## Table of densities of states near the Fermi level for crystals of three elements

This table lists the densities of states near the Fermi level of 16 crystals of three elements, as calculated with vdW-DF-cx in SIESTA. PBE was used beforehand to relax the crystal structures. The mean atomic mass is not a calculated result but follows from the formula.

| crystal | mean atomic mass (u) | DOS within 0.2 eV of the Fermi level (states/eV per atom) |
|---|---|---|
| TiFe3O6 (R3) | 31 | 0.61 |
| Co2NiSi6 (Immm) | 38 | 0.22 |
| Zr2NbO6 (P-3m1) | 41 | 0.66 |
| Al5CoNi4 (P4/m) | 43 | 0.51 |
| V6GaSi (Pm-3) | 50 | 1.59 |
| Zr3NbC4 (R-3m) | 52 | 0.27 |
| LaNiC2 (Amm2) | 55 | 0.53 |
| CsTiCl3 (P6_3/mmc) | 57 | 0.53 |
| SrCo2As2 (I4/mmm) | 71 | 0.72 |
| ZrHfN2 (P-6m2) | 74 | 0.26 |
| LaCrGe3 (P6_3/mmc) | 82 | 0.39 |
| ZrPtSi2 (Pmn2_1) | 86 | 0.27 |
| BaMnGe (P4/nmm) | 88 | 0.48 |
| In4CuAg (I422) | 105 | 0.41 |
| Pt4Si3Ge (R3m) | 117 | 0.22 |
| Zr3Ta3In4 (Amm2) | 128 | 0.81 |

No clear relation between mean atomic mass and density of states near the Fermi level can be seen in this table.